The mean nearest-neighbour distance and density of crystals of two elements

What follows is a table of 12 crystals of two elements, each given with its mean nearest-neighbour distance and density. None of these figures was measured: they come from calculations with PBEsol, carried out in GPAW.

| crystal | mean nearest-neighbour distance (Å) | density (g/cm³) |
|---|---|---|
| FeSe (NiAs type) | 2.467 | 7.56 |
| CoRh (P3m1) | 2.516 | 10.93 |
| LiPd3 (Cu3Au type) | 2.703 | 9.70 |
| ZrGa3 (I4/mmm) | 2.735 | 7.38 |
| Li3Pd (I4/mmm) | 2.684 | 3.65 |
| GaAs (P4/mmm) | 2.709 | 6.26 |
| CaBr2 (fluorite) | 3.052 | 3.79 |
| GaSi2 (CdI2 type) | 2.732 | 4.46 |
| Al2In (P-3m1) | 2.882 | 4.77 |
| MnTe (Cmcm) | 2.731 | 7.32 |
| Ca3Sb2 (P-3m1) | 3.144 | 3.79 |
| Si3Ge (P3m1) | 2.371 | 3.14 |

In this table, the density and the mean nearest-neighbour distance show no clear relation to each other. The largest mean nearest-neighbour distance in the table belongs to Ca3Sb2 (3.144 Å), the smallest to Si3Ge (2.371 Å).